### Calculated band gaps for crystals that contain arsenic

For 18 crystals that contain arsenic I calculated the band gaps with r2SCAN, using GPAW 26.7.0. The results are in the table. I did not relax the structures with the method used for these numbers. They were relaxed with PBEsol first. Mean atomic mass is taken from the formula and is not an output of the runs.

| crystal | structure | mean atomic mass (u) | band gap (eV) |
|---|---|---|---|
| Na3As | P6_3/mmc | 36.0 | 0.685 |
| Al2AsP | Pmn2_1 | 40.0 | 1.716 |
| MgSiAs2 | Pna2_1 | 50.6 | 1.764 |
| NaZnAs | P4/nmm | 54.4 | 0.970 |
| Al2GaAs3 | I-4m2 | 58.1 | 1.776 |
| NaAs3 | R-3m | 61.9 | 0.000 |
| Ga3As2P | P6_3mc | 65.0 | 1.212 |
| Al2InAs3 | P3m1 | 65.6 | 1.403 |
| Al2In2SbAsP2 | Pm | 67.8 | 0.837 |
| AlGa2SbAs2 | C2 | 73.0 | 1.015 |
| Ga5InAs6 | R3 | 76.1 | 0.732 |
| AlInSbAs | Pmm2 | 84.6 | 0.619 |
| In4SbAsP2 | Pmm2 | 89.7 | 0.178 |
| GaAuAsP | P3m1 | 93.1 | 0.000 |
| GaIn2SbAs2 | Imm2 | 95.2 | 0.000 |
| GaBiAsP | Pmm2 | 96.1 | 0.000 |
| In4SbAs3 | Amm2 | 100.7 | 0.000 |
| Ba4As3 | I-43d | 110.6 | 0.000 |

Mean band gap: 1.228 eV for the 6 crystals that contain aluminium, 0.462 eV for the others. On the whole, the band gap is smaller where the mean atomic mass is higher. Al2InAs3 and Na3As go against this. Al2InAs3 has the higher mean atomic mass of the two, 65.6 u compared with 36.0 u, but its band gap, 1.403 eV, is larger than the 0.685 eV of Na3As.